Here are the calculated density of states near the Fermi level and work function for 12 films that contain indium, obtained with PBE in VASP. The geometries come from a prior relaxation with PBEsol.

| crystal | crystal structure | film | DOS within 0.2 eV of the Fermi level (states/eV per atom) | work function (eV) |
|---|---|---|---|---|
| GaInP2(110) | – | 8 Å, Ga at the surface | 0.373 | 5.18 |
| InP(110) | – | 8 Å, In at the surface | 0.332 | 4.74 |
| In2AsP(11-20) | R-3m | 5.9 Å | 0.764 | 4.56 |
| In3Ni2(10-10) | P-3m1 | 11.3 Å | 0.495 | 4.38 |
| InSb(100) | – | 8 Å, Sb at the surface | 0.468 | 4.38 |
| InAuPdSn(11-20) | P3m1 | 6.3 Å | 0.516 | 4.37 |
| InBSbN(11-20) | R3m | 9.0 Å | 0.286 | 4.35 |
| InAu(110) | – | 8 Å, Au at the surface | 0.297 | 4.35 |
| Al2InAsN2(11-20) | P3m1 | 8.7 Å | 0.064 | 4.34 |
| Ti3In(0001) | P6_3/mmc | 4.7 Å | 2.184 | 4.25 |
| AlIn2Sb2N(100) | I-4m2 | 8.2 Å | 0.156 | 4.17 |
| La2InNi2(100) | P4/mbm | 11.3 Å | 0.783 | 2.65 |

The density of states near the Fermi level does not follow the work function in any clear way in this set. The 3 crystals that contain phosphorus have a mean work function of 4.83 eV. For the others the mean is 4.14 eV.